Calculated heat capacity at 300 K, Young's modulus and elastic constant C13 of crystals that contain ruthenium

Using UPET with PET-OMAD-S, we computed the heat capacity at 300 K, Young's modulus and elastic constant C13 for a set of 12 crystals that contain ruthenium, listed in the table that follows.

<table>
<tr><th>crystal</th><th>isobaric heat capacity at 300 K (J/(K·mol of atoms))</th><th>Young's modulus (GPa)</th><th>C13 (GPa)</th></tr>
<tr><td>Al3CoNiRu (P4mm)</td><td>22.27</td><td>244.4</td><td>119</td></tr>
<tr><td>Ti2CuRu (P4/mmm)</td><td>23.81</td><td>172.6</td><td>127</td></tr>
<tr><td>Ti2AlRu (P4/mmm)</td><td>23.14</td><td>135.6</td><td>132</td></tr>
<tr><td>TiNiRuSi2 (I-4m2)</td><td>21.90</td><td>165.2</td><td>133</td></tr>
<tr><td>NbAlRu2 (P4/mmm)</td><td>22.94</td><td>295.7</td><td>134</td></tr>
<tr><td>AgRu3 (P4/mmm)</td><td>24.20</td><td>301.8</td><td>168</td></tr>
<tr><td>TaCo2Ru (P4/mmm)</td><td>23.39</td><td>339.7</td><td>173</td></tr>
<tr><td>NiIrRu2 (P-6m2)</td><td>23.59</td><td>377.9</td><td>183</td></tr>
<tr><td>TaRuN (P4/nmm)</td><td>20.69</td><td>395.4</td><td>191</td></tr>
<tr><td>RuO2 (rutile)</td><td>17.99</td><td>247.2</td><td>195</td></tr>
<tr><td>NiRu (P4/mmm)</td><td>23.66</td><td>329.0</td><td>210</td></tr>
<tr><td>TiRu6W (P4/mmm)</td><td>24.05</td><td>325.8</td><td>222</td></tr>
</table>

- The Young's modulus and the elastic constant C13 follow each other fairly well. A higher Young's modulus usually means a higher elastic constant C13.
- Compare TaCo2Ru with RuO2: the Young's modulus is higher for TaCo2Ru (339.7 GPa against 247.2 GPa), while the elastic constant C13 is lower (173 GPa against 195 GPa).
- Among these crystals, TiRu6W has the highest elastic constant C13, at 222 GPa, while Al3CoNiRu has the lowest elastic constant C13, at 119 GPa.
- For the 3 entries that contain aluminium, the mean elastic constant C13 comes to 128 GPa, while the remaining crystals average 178 GPa.
- A nearly equal Young's modulus, 244.4 GPa for Al3CoNiRu and 247.2 GPa for RuO2, does not mean a similar elastic constant C13: here it is 119 GPa against 195 GPa.